Calculations with r2SCAN in VASP gave the effective hole mass and formation energy of 10 crystals that contain nitrogen. The table shows the results.

| crystal | hole mass (mₑ) | formation energy (eV/atom) |
|---|---|---|
| YSc4BN6 (P3m1) | 2.81 | -1.4885 |
| AlInBN3 (P3m1) | 0.59 | -0.5233 |
| MgZnW2N4 (Imm2) | 0.50 | -0.7708 |
| YSc2N3 (P-3m1) | 0.36 | -2.1039 |
| Sc2GaIn2N5 (R3m) | 0.47 | -0.8618 |
| Li6I3N (P-3m1) | 1.25 | -1.0604 |
| Sc2AlIn2N5 (R3m) | 0.57 | -1.0664 |
| Mg3ZnC4N8 (C2) | 2.05 | -0.5968 |
| Sc3In2N5 (R3m) | 0.51 | -1.1648 |
| Al2BN3 (P3m1) | 0.79 | -1.2750 |

AlInBN3 has the highest formation energy in the table, -0.5233 eV/atom. YSc2N3 has the lowest, -2.1039 eV/atom. The formation energy and the effective hole mass appear unrelated in this table. Among these crystals, 5 contain scandium. Their mean formation energy is -1.3371 eV/atom. For the rest it is -0.8453 eV/atom.